The calculations used revTPSS as implemented in VASP. They were carried out for 9 films with (110) faces. The table gives the resulting minimum direct gap, ionisation energy and electron affinity. The crystal structures had been relaxed with PBEsol before these calculations.

```
crystal,crystal structure,film,minimum direct gap (eV),ionisation energy (eV),electron affinity (eV)
InN(110),zinc blende,10.6 Å,0.46,5.2,4.74
TiSnS4(110),Imma,10.0 Å,0.97,6.2,5.28
SiGe(110),zinc blende,"9.8 Å, H-capped",1.04,4.6,3.54
InAgS2(110),I-42d,8.2 Å,1.36,5.8,4.46
InAlN2(110),P4/mmm,8.8 Å,1.66,3.7,3.16
LiInSe2(110),I-42d,8.4 Å,2.10,6.1,3.99
Si(110),diamond,"3.8 Å, H-capped",2.21,5.2,2.97
LaSO(110),Cmce,5.4 Å,2.38,4.0,1.62
NaSi2N3(110),Cmc2_1,4.8 Å,3.25,4.2,1.26
```

- The ionisation energy ranges from 3.7 eV for InAlN2(110) to 6.2 eV for TiSnS4(110).
- The table shows a tendency. A larger electron affinity usually comes with a higher ionisation energy.
- Compare InN(110) with LiInSe2(110). InN(110) has the larger electron affinity of the two, 4.74 eV against 3.99 eV. Its ionisation energy is still lower, 5.2 eV against 6.1 eV. This pair is an exception.